### Table of formation energy and volume per atom for crystals that contain cadmium

Please find below the formation energy and volume per atom of 8 crystals that contain cadmium, which I calculated with PBE in VASP.

| crystal | structure | formation energy (eV/atom) | volume per atom (Å³) |
|---|---|---|---|
| CdSb | Pmmm | 0.105 | 27.36 |
| CdAgIrSn | P2_1 | -0.008 | 19.26 |
| Mg10TlCd | C2 | -0.029 | 22.84 |
| CdPtPb | P-43m | -0.197 | 24.36 |
| K2CdCoP2 | Cmce | -0.204 | 23.89 |
| Cd4Hg4TeSe4S3 | Imm2 | -0.368 | 29.61 |
| Cd8Te3Se3S2 | Pmm2 | -0.384 | 26.88 |
| Mg2Zn2CdO5 | R3m | -1.799 | 13.16 |

The formation energy is highest for CdSb and lowest for Mg2Zn2CdO5, at 0.105 eV/atom and -1.799 eV/atom. Across these crystals, the volume per atom and the formation energy vary without any clear relation to each other.